### Computed values of formation energy, Fermi velocity and density of states near the Fermi level for crystals of space group R-3m

Calculated values of the formation energy, Fermi velocity and density of states near the Fermi level are given below for 11 crystals of space group R-3m. They were obtained with PBEsol, using VASP 6.6.1.

| crystal | formation energy (eV/atom) | mean Fermi velocity (×10⁵ m/s) | DOS within 0.2 eV of the Fermi level (states/eV per atom) |
|---|---|---|---|
| Zr2NO | −2.296 | 7.2 | 0.391 |
| NaCdO2 | −0.986 | 1.1 | 1.419 |
| Mn2SeO | −0.621 | 3.7 | 0.453 |
| Fe2TeO | −0.197 | 2.7 | 0.778 |
| Al3Co | −0.170 | 5.0 | 0.501 |
| TaAgP2 | −0.164 | 4.0 | 0.342 |
| NiPt | −0.047 | 3.3 | 1.492 |
| In2SbP | −0.009 | 8.1 | 0.469 |
| NbWSi2 | 0.128 | 4.8 | 0.741 |
| Fe2NiRu | 0.136 | 2.9 | 1.170 |
| FeAu | 0.256 | 3.8 | 0.916 |

Of all entries, the density of states near the Fermi level of NiPt is the highest, with 1.492 states/eV per atom. The density of states near the Fermi level of TaAgP2 is the lowest, with 0.342 states/eV per atom. The density of states near the Fermi level tends to be lower where the Fermi velocity is higher. An exception is provided by In2SbP and TaAgP2. The Fermi velocity is higher for In2SbP, at 8.1 ×10⁵ m/s compared with 4.0 ×10⁵ m/s, yet the density of states near the Fermi level of In2SbP is higher, at 0.469 states/eV per atom compared with 0.342 states/eV per atom.